**Density of states near the Fermi level and work function of films with (111) faces**

Calculations with r2SCAN in the unnamed plane-wave code give the density of states near the Fermi level and work function of 12 films with (111) faces, collected in the table below.

<table>
<tr><th>crystal</th><th>crystal structure</th><th>film</th><th>DOS within 0.2 eV of the Fermi level (states/eV per atom)</th><th>work function (eV)</th></tr>
<tr><td>NiSi2(111)</td><td>fluorite</td><td>12.4 Å</td><td>0.3</td><td>4.624</td></tr>
<tr><td>V(111)</td><td>bcc</td><td>3.4 Å</td><td>0.9</td><td>4.230</td></tr>
<tr><td>LaPd3(111)</td><td>Cu3Au type</td><td>12.2 Å</td><td>0.3</td><td>3.549</td></tr>
<tr><td>Ag3Au2(111)</td><td>–</td><td>12 Å, Au at the surface</td><td>0.3</td><td>4.976</td></tr>
<tr><td>Mg2Sc6O(111)</td><td>Fm-3m</td><td>10.4 Å</td><td>1.0</td><td>3.918</td></tr>
<tr><td>Sc6In2O(111)</td><td>Fm-3m</td><td>5.1 Å</td><td>1.3</td><td>3.994</td></tr>
<tr><td>La3In(111)</td><td>Cu3Au type</td><td>11.7 Å</td><td>1.2</td><td>3.074</td></tr>
<tr><td>LiAl3(111)</td><td>Cu3Au type</td><td>11.6 Å</td><td>0.4</td><td>4.001</td></tr>
<tr><td>GdPt3(111)</td><td>Cu3Au type</td><td>9.4 Å</td><td>0.8</td><td>4.212</td></tr>
<tr><td>Pd(111)</td><td>fcc</td><td>15.9 Å</td><td>2.1</td><td>5.218</td></tr>
<tr><td>TaCo3(111)</td><td>Cu3Au type</td><td>6.2 Å</td><td>1.3</td><td>5.035</td></tr>
<tr><td>Rb2SbCl6(111)</td><td>Fm-3m</td><td>11.7 Å</td><td>0.4</td><td>5.281</td></tr>
</table>

With a work function of 5.218 eV against 5.281 eV, Pd(111) and Rb2SbCl6(111) are close in that respect. Their densities of states near the Fermi level are not, at 2.1 states/eV per atom and 0.4 states/eV per atom. No clear pattern links work function and density of states near the Fermi level among these crystals.